### Computed values of Young's modulus, maximum zone-centre phonon frequency without LO shift and bulk modulus for crystals that contain calcium

For 21 crystals that contain calcium, the Young's modulus, maximum zone-centre phonon frequency without LO shift and bulk modulus were computed at the MACE-MPA-0 level with MACE 0.3.16. The results are collected in the table.

| crystal | structure | Young's modulus (GPa) | max. phonon at Γ, no LO shift (cm⁻¹) | bulk modulus (GPa) |
|---|---|---|---|---|
| Ca2TiSnO6 | P4/mmm | 234 | 792.3 | 169.08 |
| CaCeZr2O7 | Imma | 192 | 742.0 | 142.06 |
| SrCaNb2O6 | Fm-3m | 189 | 728.4 | 181.53 |
| CaGdCuO4 | I4mm | 170 | 683.3 | 151.70 |
| CaZrP2 | R-3m | 134 | 312.7 | 76.92 |
| CaLa2NbO6 | P2_1/c | 119 | 562.0 | 127.85 |
| CaMoSnO6 | P312 | 112 | 720.5 | 94.73 |
| Ca2MgAs2H4O10 | P-1 | 99 | 2978.9 | 75.85 |
| CaMnSnO4 | Imma | 94 | 577.1 | 120.94 |
| CaOsS3 | Pnma | 84 | 372.8 | 74.37 |
| CaZnO2 | Cm | 83 | 535.5 | 92.57 |
| CaIn2Si2O8 | P-3c1 | 71 | 1051.5 | 82.89 |
| BaCaAl8 | Cmmm | 68 | 332.5 | 54.25 |
| CaZrPI | R3m | 63 | 296.8 | 42.87 |
| CaMgH4 | P2_1/m | 58 | 1397.7 | 41.73 |
| Ca2Bi2O5 | P2_1/c | 48 | 577.3 | 44.69 |
| Ca4Mg7Zn | Amm2 | 45 | 259.1 | 31.20 |
| CaLiBi | half-Heusler | 36 | 234.2 | 30.01 |
| CaNi2Se4 | spinel | 28 | 233.0 | 60.63 |
| Ca2MgTe3 | Cc | 22 | 222.5 | 30.05 |
| BaCa3O | Pm-3m | 21 | 197.3 | 26.37 |

Where the maximum zone-centre phonon frequency without LO shift is higher, the Young's modulus is, as a rule, higher too. Against this trend, the Young's modulus of CaMgH4 (58 GPa) is lower than that of CaZrP2 (134 GPa), even though the maximum zone-centre phonon frequency without LO shift of CaMgH4 (1397.7 cm⁻¹) is higher than that of CaZrP2 (312.7 cm⁻¹). Of all entries, the maximum zone-centre phonon frequency without LO shift is highest for Ca2MgAs2H4O10 (2978.9 cm⁻¹) and lowest for BaCa3O (197.3 cm⁻¹).